The table below lists the band gap and net spin moment per atom of 8 crystals that contain fluorine, which we calculate with TPSS in VASP 6.6.1. We relax the crystal structures with r2SCAN before these calculations.

\begin{tabular}{lrrr}
\hline
crystal & structure & band gap (eV) & net moment per atom (μB) \\
\hline
RbMnF3 & cubic perovskite & 3.04 & 0.0 \\
Mg2ZnNiF8 & P-1 & 2.39 & 0.2 \\
KNiF3 & cubic perovskite & 2.11 & 0.0 \\
MnTlF3 & cubic perovskite & 2.01 & 0.0 \\
Mg2ZnCoF8 & P-1 & 1.55 & 0.2 \\
Mg4Zn2CoNiF16 & P-1 & 1.54 & 0.2 \\
LiCu2F6 & P321 & 0.00 & 0.3 \\
HfTiF6 & Fm-3m & 0.00 & 0.2 \\
\hline
\end{tabular}

As a rule, where the net spin moment per atom is larger, the band gap is smaller. One departure is seen for Mg2ZnNiF8, whose net spin moment per atom of 0.2 μB is larger than the 0.0 μB of MnTlF3, while its band gap of 2.39 eV is larger than the 2.01 eV of MnTlF3.